Calculated volume per atom and density for crystals of space group P4_2/mmc

This table covers 10 crystals of space group P4_2/mmc. Its columns give the volume per atom and density. The numbers come from PBE calculations run in VASP 6.6.1. The mean atomic mass was not computed by the program. It is simply worked out from the formula.

| crystal | volume per atom (Å³) | mean atomic mass (u) | density (g/cm³) |
|---|---|---|---|
| I | 75.2 | 126.90 | 2.8 |
| S | 35.8 | 32.06 | 1.5 |
| Si2Se | 32.8 | 45.05 | 2.3 |
| As2Te | 28.3 | 92.48 | 5.4 |
| MgSnO2 | 23.5 | 43.75 | 3.1 |
| Be3Cl | 21.0 | 15.62 | 1.2 |
| MgSnN | 19.0 | 52.34 | 4.6 |
| AlGaN | 18.6 | 36.90 | 3.3 |
| Zr2BiN2 | 18.1 | 83.89 | 7.7 |
| Be2Al | 14.5 | 15.00 | 1.7 |

Now compare the mean atomic mass with the density. Crystals with a higher mean atomic mass mostly have a higher density as well. This is a tendency, not a strict rule. Not every crystal follows this trend. Compare I with MgSnN. I has the higher mean atomic mass of the two, 126.90 u against 52.34 u. Yet its density is lower, 2.8 g/cm³ against 4.6 g/cm³. At first this result may look odd. The atoms of I are heavier, but I is less dense than MgSnN. The explanation is the volume per atom: 75.2 Å³ for I and 19.0 Å³ for MgSnN. Density is mean atomic mass over volume per atom. So the extra room in I accounts for its lower density. Si2Se and AlGaN give a further exception. Look first at the mean atomic mass. Si2Se has 45.05 u, and AlGaN has 36.90 u. Now look at the density. Si2Se has 2.3 g/cm³, and AlGaN has 3.3 g/cm³. So the density of Si2Se is lower, even though its mean atomic mass is higher. Why is Si2Se less dense than AlGaN? Its atoms are heavier, so that is not the answer. The answer is space. Each atom of Si2Se has 32.8 Å³, while each atom of AlGaN has 18.6 Å³. Density is mean atomic mass over volume per atom, and here the volume wins. Take the 3 crystals that contain nitrogen. Their density averages 5.2 g/cm³. The other crystals average 2.6 g/cm³.